Computed work function, mean nearest-neighbour distance and density of states near the Fermi level of selected films with (001) faces

This table gives calculated values of the work function, mean nearest-neighbour distance and density of states near the Fermi level for 13 films with (001) faces. All calculations were carried out with PBE in GPAW.

```
crystal          crystal structure                     film  work function (eV)  mean nearest-neighbour distance (Å)  DOS within 0.2 eV of the Fermi level (states/eV per atom)
HfNbC2(001)                      –   9 Å, Hf at the surface                 3.5                                 2.22                                                        0.3
In(001)                        bcc                    9.5 Å                 3.8                                 3.22                                                        0.5
Fe2CuAuBi2(001)              P-4m2                   15.2 Å                 3.9                                 2.71                                                        1.0
AuSn4(001)                    Ccce                    6.7 Å                 4.0                                 2.74                                                        0.6
Ta2VSi6(001)                  C222                   19.6 Å                 4.0                                 2.54                                                        0.6
HfTa2C3(001)                     –  10 Å, Ta at the surface                 4.3                                 2.22                                                        0.4
ScSb(001)                rock salt                   11.8 Å                 4.3                                 2.90                                                        0.2
Ni3Si2Ge(001)                    –   8 Å, Ge at the surface                 4.5                                 2.30                                                        0.4
NiCu2Sn(001)                  Cmcm                    8.6 Å                 4.6                                 2.60                                                        0.5
MnNi2Ge2(001)                 Cmcm                    9.9 Å                 4.7                                 2.39                                                        0.6
MnP(001)                      Pnma                    5.8 Å                 5.0                                 2.28                                                        0.8
Au(001)                          –  10 Å, Au at the surface                 5.1                                 2.94                                                        0.3
CoB(001)                      Pnma                    7.8 Å                 5.1                                 1.91                                                        0.8
```

The largest mean nearest-neighbour distance here is that of In(001), 3.22 Å, and the smallest is found for CoB(001), 1.91 Å. No clear trend links the mean nearest-neighbour distance to the work function in these results.